The table below lists the calculated density and volume per atom of 12 crystals that contain aluminium, obtained with PBEsol+D4 in GPAW. Note on the columns: the mean atomic mass is derived from the formula, not from the calculations.

```
crystal    structure  density (g/cm³)  volume per atom (Å³)  mean atomic mass (u)
AlNi3          Fm-3m             7.74                  10.9                  50.8
AlNi       CsCl type             6.14                  11.6                  42.8
AlNi          P4/mmm             6.12                  11.6                  42.8
AlRu       CsCl type             8.16                  13.0                  64.0
AlIr       CsCl type            13.84                  13.2                 109.6
AlPt       CsCl type            13.05                  14.1                 111.0
Al3Cu         P4/mmm             4.15                  14.4                  36.1
Al3Cu     Cu3Au type             4.15                  14.5                  36.1
Al2Cu         P4/mmm             4.17                  15.6                  39.2
Ti3Al          P-6m2             4.33                  16.4                  42.6
Zr2AlSi         Amm2             5.45                  18.1                  59.4
MgAl2Ge2       P-3m1             3.86                  19.2                  44.7
```

At one end of the range sits MgAl2Ge2, with a volume per atom of 19.2 Å³. At the other end is AlNi3, with 10.9 Å³. In this set the density and the volume per atom pull in opposite directions: where the density is higher, the volume per atom is mostly smaller. AlPt does not fit this tendency: its density is higher than that of AlNi (P4/mmm) (13.05 g/cm³ against 6.12 g/cm³), yet its volume per atom is larger (14.1 Å³ against 11.6 Å³). A mean atomic mass of 111.0 u for AlPt, against 42.8 u for AlNi (P4/mmm), is why AlPt ends up denser even though its atoms take up more room. Density is mean atomic mass divided by volume per atom, and here the mass difference outweighs the volume difference.